Calculated mean nearest-neighbour distance and band gap of crystals of four elements

The data set covers 12 crystals of four elements. For each of them the mean nearest-neighbour distance and band gap were calculated in the unnamed code with r2SCAN, and the results are listed in the table.

| crystal | structure | mean nearest-neighbour distance (Å) | band gap (eV) |
|---|---|---|---|
| Al4GaB7N12 | P3m1 | 1.62 | 3.444 |
| Ba2ZrTiO6 | Amm2 | 2.13 | 3.262 |
| Ba3Ti2SnO9 | P-3m1 | 2.16 | 2.894 |
| Sr2NiTeO6 | C2/m | 2.03 | 1.520 |
| Ba3ZnN2O | P4/mmm | 2.28 | 0.674 |
| NiPdSiGe | P2_1 | 2.37 | 0.000 |
| AlNiAgPt | F-43m | 2.64 | 0.000 |
| Y3Sc2InAs6 | P3m1 | 2.82 | 0.000 |
| InCuSeS | C2 | 2.40 | 0.000 |
| GeSnSb2Te5 | Cm | 2.87 | 0.000 |
| TiTa2CN2 | Pm | 2.09 | 0.000 |
| AlGaCuSe4 | I-4 | 2.40 | 0.000 |

Among the crystals listed, the largest mean nearest-neighbour distance belongs to GeSnSb2Te5 (2.87 Å) and the smallest mean nearest-neighbour distance to Al4GaB7N12 (1.62 Å). The mean nearest-neighbour distances and band gaps in the table broadly move in opposite directions, so that a crystal with a larger mean nearest-neighbour distance usually has a smaller band gap. An example that runs the other way is Ba3ZnN2O, whose mean nearest-neighbour distance of 2.28 Å is larger than the 2.09 Å of TiTa2CN2, while its band gap, 0.674 eV, is larger than the 0.000 eV found for TiTa2CN2. The mean nearest-neighbour distance hardly separates Ba2ZrTiO6 (2.13 Å) from TiTa2CN2 (2.09 Å), while the band gap does: 3.262 eV against 0.000 eV.